# On the minimum direct gap, mean nearest-neighbour distance and refractive index of crystals that contain silicon

In the table that follows, 6 crystals that contain silicon are listed together with their minimum direct gap, mean nearest-neighbour distance and refractive index, as calculated with r2SCAN in the unnamed code.

| crystal | minimum direct gap (eV) | mean nearest-neighbour distance (Å) | long-wavelength refractive index |
|---|---|---|---|
| Si7PbC8 (Pm) | 1.31 | 1.8964 | 2.723 |
| LiCdAgSiS4 (I-4) | 2.44 | 2.2753 | 2.254 |
| Mg4SiSnO8 (F-43m) | 3.97 | 1.8669 | 1.779 |
| BeAl2SiN4 (I-42m) | 4.04 | 1.7931 | 2.065 |
| ZnSiO3 (R-3) | 4.94 | 1.8113 | 1.881 |
| CaSiF6 (Fm-3m) | 8.33 | 1.7594 | 1.335 |

In general, a larger minimum direct gap is accompanied by a smaller mean nearest-neighbour distance, although the relation is not strict. The tendency does not hold for LiCdAgSiS4 and Si7PbC8. Here LiCdAgSiS4 has the larger minimum direct gap (2.44 eV, against 1.31 eV for Si7PbC8), but its mean nearest-neighbour distance, 2.2753 Å, is larger than the 1.8964 Å found for Si7PbC8. At one end of the range lies LiCdAgSiS4, with a mean nearest-neighbour distance of 2.2753 Å, and at the other end lies CaSiF6, with a mean nearest-neighbour distance of 1.7594 Å.